For 8 crystals with the zinc-blende structure, the volumes per atom were calculated with PBEsol+SOC, using the unnamed plane-wave code. The values are given in the table below. Unlike the other columns, the mean atomic mass was not calculated but derived from the formula.

```json
[
  {"crystal": "CoO", "mean atomic mass (u)": 37.47, "volume per atom (Å³)": 10.28},
  {"crystal": "GaN", "mean atomic mass (u)": 41.87, "volume per atom (Å³)": 11.38},
  {"crystal": "GaP", "mean atomic mass (u)": 50.35, "volume per atom (Å³)": 20.11},
  {"crystal": "GaAs", "mean atomic mass (u)": 72.32, "volume per atom (Å³)": 22.64},
  {"crystal": "InAs", "mean atomic mass (u)": 94.87, "volume per atom (Å³)": 28.20},
  {"crystal": "GaSb", "mean atomic mass (u)": 95.74, "volume per atom (Å³)": 28.62},
  {"crystal": "AgI", "mean atomic mass (u)": 117.39, "volume per atom (Å³)": 33.54},
  {"crystal": "HgTe", "mean atomic mass (u)": 164.09, "volume per atom (Å³)": 34.15}
]
```

The order of the crystals by mean atomic mass is identical to their order by volume per atom, without exception. The largest volume per atom in the table is found for HgTe (34.15 Å³), the smallest for CoO (10.28 Å³). Along GaN 11.38 Å³, GaP 20.11 Å³, GaAs 22.64 Å³, GaSb 28.62 Å³, where only one element moves down its group, each step is accompanied by a rise in the volume per atom.